### Calculated estimated Vickers hardness, elastic constant C11 and elastic constant C13 in crystals of space group P3m1

Each row holds one of 9 crystals of space group P3m1. The columns give estimated Vickers hardness, elastic constant C11 and elastic constant C13. The values come from calculations with SevenNet-l3i5 in SevenNet 0.13.0.

| crystal | estimated Vickers hardness (GPa) | C11 (GPa) | C13 (GPa) |
|---|---|---|---|
| Si7GeC8 | 18.88 | 394 | 87.27 |
| Si5GeSnC5 | 11.40 | 263 | 109.07 |
| Si7Sn5 | 3.98 | 93 | 39.82 |
| Ga3SbAs2 | 3.85 | 91 | 31.37 |
| GaInAs2 | 3.71 | 83 | 31.85 |
| Si7Sn9 | 2.75 | 75 | 35.99 |
| Ga2InSbAs2 | 3.23 | 74 | 27.31 |
| In2SbAs | 2.38 | 64 | 28.57 |
| In3Sb2As | 2.13 | 60 | 28.26 |

Where the elastic constant C11 is higher, the estimated Vickers hardness is usually higher too. Compare Si7Sn9 with Ga2InSbAs2. The elastic constant C11 of Si7Sn9 is higher: 75 GPa against 74 GPa. The estimated Vickers hardness of Si7Sn9 is lower: 2.75 GPa against 3.23 GPa. The 4 crystals that contain silicon have a mean estimated Vickers hardness of 9.25 GPa. For the others the mean is 3.06 GPa. Of the crystals in the table, Si7GeC8 has the highest estimated Vickers hardness, at 18.88 GPa. The lowest estimated Vickers hardness belongs to In3Sb2As, at 2.13 GPa.